For 14 crystals that contain oxygen, the density and mean nearest-neighbour distance shown below come from calculations with PBEsol, run in CP2K.

| crystal | structure | density (g/cm³) | mean nearest-neighbour distance (Å) |
|---|---|---|---|
| LuAlO3 | I4/mcm | 8.4 | 1.949 |
| MgRh2O4 | spinel | 6.2 | 2.037 |
| TiSnPb2O6 | P4/mmm | 8.5 | 2.148 |
| CdCuSn2O6 | R3 | 6.8 | 2.094 |
| TaPb2BiO6 | Fm-3m | 9.6 | 2.211 |
| SrHfO3 | Cmcm | 7.7 | 2.174 |
| K2TeOF4 | Cmcm | 3.4 | 2.206 |
| Cu2H3ClO3 | R-3m | 3.7 | 1.342 |
| LaNbSn2O6 | P4/mmm | 5.8 | 2.252 |
| CsYO2 | P6_3/mmc | 5.2 | 2.404 |
| Ba2SnPbO6 | Fm-3m | 7.5 | 2.274 |
| NaSbO3 | R-3 | 4.7 | 2.099 |
| MgZnGeSnO6 | R3 | 5.7 | 1.968 |
| LuScNb2O8 | P2 | 6.2 | 1.952 |

- As for mean nearest-neighbour distance and density, the table gives no sign that one tracks the other.
- TaPb2BiO6 tops the list for density with 9.6 g/cm³, while K2TeOF4 comes last with 3.4 g/cm³.
- Among the 3 crystals that contain lead, the mean density is 8.5 g/cm³. For all the others it is 5.8 g/cm³.
- Take LuAlO3 and MgZnGeSnO6. Their mean nearest-neighbour distances almost coincide at 1.949 Å and 1.968 Å, but their densities, 8.4 g/cm³ and 5.7 g/cm³, are clearly apart.